The table lists the minimum direct gaps of 8 crystals that contain indium, calculated with LDA (VWN) in FLEUR MaX-R8.1. The crystal structures had been relaxed beforehand with a different method, PBEsol. The mean atomic mass follows from the chemical formula alone.

| crystal | structure | mean atomic mass (u) | minimum direct gap (eV) |
|---|---|---|---|
| AlInO3 | R3c | 38.0 | 2.4 |
| AlInP2 | P-4m2 | 50.9 | 1.6 |
| YInN2 | Cmmm | 57.9 | 1.0 |
| AlIn2AsP2 | Imm2 | 65.6 | 0.9 |
| AlIn2AsP2 | I-4m2 | 65.6 | 0.7 |
| InP | wurtzite | 72.9 | 0.5 |
| InS | Pnnm | 73.4 | 1.4 |
| In2BrN | R3m | 80.9 | 0.5 |

Although InP and InS are close in mean atomic mass (72.9 u against 73.4 u), their minimum direct gaps are 0.5 eV and 1.4 eV. Crystals with a higher mean atomic mass tend to have a smaller minimum direct gap. The tendency does not hold for InS and AlIn2AsP2 (I-4m2). Although InS has a higher mean atomic mass, 73.4 u against 65.6 u, its minimum direct gap of 1.4 eV is larger than the 0.7 eV of AlIn2AsP2 (I-4m2). Averaged over the 4 crystals that contain aluminium, the minimum direct gap is 1.4 eV. The remaining crystals average 0.8 eV.